For 10 crystals of three elements, we calculated band gaps with PBEsol0 in PySCF 2.15.1. The results are in the table. Before the calculations, the structures were relaxed with PBE. The mean atomic mass was not computed. It is taken from each formula.

```
crystal   structure  band gap (eV)  mean atomic mass (u)
GaAlN2         P3m1            4.5                 31.18
Li3SbS4       P-43m            4.5                 33.85
Al3As2P        P3m1            2.8                 43.63
Al4SbAs3         Cm            2.2                 56.81
Al4SbAs3       Pmm2            2.2                 56.81
Al3SbAs2       P3m1            1.9                 58.76
Pb4TeSe3        R3m            1.7                149.16
SnPb3Te4     P4/mmm            1.3                156.34
In2AsP        P-4m2            1.0                 83.88
GaInSb2        P3m1            0.0                107.02
```

- Where the band gap is larger, the mean atomic mass is usually lower.
- Compare Pb4TeSe3 and In2AsP. Pb4TeSe3 has a larger band gap (1.7 eV, against 1.0 eV for In2AsP), but a higher mean atomic mass (149.16 u, against 83.88 u).
- SnPb3Te4 and GaInSb2 are also an exception. SnPb3Te4 has the larger band gap (1.3 eV against 0.0 eV), but its mean atomic mass is higher: 156.34 u against 107.02 u.